This table holds calculated band gap and mean nearest-neighbour distance of 6 single layers. Method: SCAN, program: VASP 6.6.1.

```
crystal  band gap (eV)  mean nearest-neighbour distance (Å)
Si                 0.0                                 2.23
ZnAl2S4            2.0                                 2.25
ZrS3               1.5                                 2.34
GaTlSeS            1.6                                 2.53
PtSnSe4            1.2                                 2.54
HfPtSe4            0.6                                 2.55
```

No clear trend links the band gap to the mean nearest-neighbour distance in these crystals. Band gap ranges from 0.0 eV for Si to 2.0 eV for ZnAl2S4.